# Crystals that contain tantalum and their calculated mean nearest-neighbour distance, density and formation energy

The following table gives calculated values of mean nearest-neighbour distance, density and formation energy for 11 crystals that contain tantalum. The calculations were carried out in VASP at the PBEsol level. The calculations leave open whether each crystal can be made in practice, and some of them exist only on paper.

| crystal | structure | mean nearest-neighbour distance (Å) | density (g/cm³) | formation energy (eV/atom) |
|---|---|---|---|---|
| ZrTa4C5 | R-3m | 2.2310 | 12.9 | -0.7411 |
| TiTaCo9W | P3m1 | 2.4929 | 11.6 | -0.2425 |
| TaNbN2 | P-6 | 2.0731 | 11.1 | -1.3679 |
| ZrTaZnPd | P4mm | 2.7850 | 10.9 | -0.1711 |
| TiTaNbN3 | I4mm | 2.1233 | 9.9 | -1.4303 |
| TaMoSi2Ge2 | Cm | 2.6444 | 9.1 | -0.3853 |
| TaInSeS | Pmc2_1 | 2.5899 | 7.8 | -0.7957 |
| YTaS2O2 | R-3m | 2.2707 | 6.8 | -2.0468 |
| ZrTaAl12WMo | Pmm2 | 2.6956 | 5.8 | -0.3074 |
| TaAl5 | R-3c | 2.7383 | 5.5 | -0.1949 |
| TaNbCl8 | P422 | 2.5136 | 3.1 | -1.3334 |

The calculated formation energy reaches its largest value for ZrTaZnPd, namely -0.1711 eV/atom, and its smallest for YTaS2O2, namely -2.0468 eV/atom. On the whole, the mean nearest-neighbour distance is larger where the formation energy is higher, even if not every pair of crystals follows this pattern.

Not all crystals follow the trend, as ZrTa4C5 and TaNbCl8 show. The formation energy is higher for ZrTa4C5 (-0.7411 eV/atom versus -1.3334 eV/atom), but the mean nearest-neighbour distance of ZrTa4C5, 2.2310 Å, is smaller than that of TaNbCl8, 2.5136 Å. If only the 3 crystals that contain niobium are considered, the average formation energy is -1.3772 eV/atom, whereas the other crystals give an average of -0.6106 eV/atom.